For 7 crystals of space group P1 that contain sulfur, the density and mean nearest-neighbour distance given below were obtained from SevenNet-l3i5+D3(BJ) calculations performed in SevenNet. The mean atomic mass is not a result of the calculations but follows directly from the chemical formula.

| crystal | density (g/cm³) | mean atomic mass (u) | mean nearest-neighbour distance (Å) |
|---|---|---|---|
| Bi4Sb4Te10SeS | 7.144 | 135.50 | 2.95 |
| Bi2Sb2Te5S | 7.055 | 133.15 | 2.94 |
| Mo3Se2S4 | 5.833 | 63.78 | 2.43 |
| Si2Sb2Te3S3 | 4.804 | 77.87 | 2.38 |
| GeSnSe2S2 | 4.348 | 68.90 | 2.33 |
| ZnCu2SnSeS3 | 4.962 | 60.79 | 2.32 |
| Ge3SnSe4S4 | 4.213 | 65.06 | 2.31 |

The density of Bi4Sb4Te10SeS, 7.144 g/cm³, is the highest density in the set. At the other end lies Ge3SnSe4S4, with 4.213 g/cm³. For the majority of entries, a larger mean nearest-neighbour distance is accompanied by a higher density. Si2Sb2Te3S3 and ZnCu2SnSeS3 depart from this tendency. Si2Sb2Te3S3 has the larger mean nearest-neighbour distance (2.38 Å against 2.32 Å), yet its density (4.804 g/cm³) is lower than that of ZnCu2SnSeS3 (4.962 g/cm³).